**Calculated net spin moments per atom of crystals that contain cobalt**

This table holds calculated net spin moments per atom for 6 crystals that contain cobalt. The calculations used vdW-DF-cx and were run in VASP. Before these calculations, all structures had been relaxed with PBEsol. The mean atomic mass needs no calculation. It is fixed by the formula.

| crystal | structure | net moment per atom (μB) | mean atomic mass (u) |
|---|---|---|---|
| Co2Ge | Pnma | 0.235 | 63.50 |
| V2CoPtSi4 | Pm | 0.032 | 58.53 |
| Sc2V2CoCu | P4/mmm | 0.112 | 52.38 |
| MnCr2CoGe2 | P3m1 | 0.699 | 60.52 |
| YCo3 | R-3m | 0.809 | 66.43 |
| CoRuSi2 | P2_1 | 0.177 | 54.04 |

A higher mean atomic mass tends to go with a larger net spin moment per atom. This is a tendency, not a strict rule. Co2Ge and MnCr2CoGe2 go against this tendency. Co2Ge has the higher mean atomic mass of the two (63.50 u against 60.52 u). Yet its net spin moment per atom is smaller: 0.235 μB against 0.699 μB. The largest net spin moment per atom is found for YCo3, with 0.809 μB. The smallest is found for V2CoPtSi4, with 0.032 μB. Whether every crystal here can be made is not shown by these calculations. Some are known only on paper.